Calculated volume per atom and density for crystals of space group P-6m2

Listed below are 15 crystals of space group P-6m2 with their volume per atom and density, as calculated with PBEsol in VASP 6.6.1.

| crystal | volume per atom (Å³) | density (g/cm³) |
|---|---|---|
| RbPb2AsBr2 | 32.490 | 6.26 |
| NaMg14Ta | 22.047 | 2.56 |
| Al2AgSn2Sb | 22.000 | 6.55 |
| La2NiSi3 | 20.293 | 5.74 |
| SrPdPt4 | 18.200 | 14.82 |
| Sc2GaP3 | 17.978 | 3.89 |
| ScTi7 | 17.304 | 4.56 |
| ScAuSi | 17.254 | 8.66 |
| Hf4AlGaC2 | 16.084 | 10.77 |
| TiMn6Al3As3 | 13.524 | 6.45 |
| Be3In | 13.255 | 4.44 |
| Zn3Ge3B2C2 | 12.774 | 5.98 |
| CoRh | 12.186 | 11.03 |
| CoCu6Pt | 11.830 | 11.15 |
| Al2InCuO4 | 10.846 | 5.67 |

The volume per atom and the density showed no evident connection among these crystals. For the densities, the mean atomic mass (in u) was divided by the volume per atom (in Å³), and the result was multiplied by 1.6605 to convert it to g/cm³. No crystal in the table exceeded SrPdPt4 in density, which came to 14.82 g/cm³, and none fell below NaMg14Ta, at 2.56 g/cm³.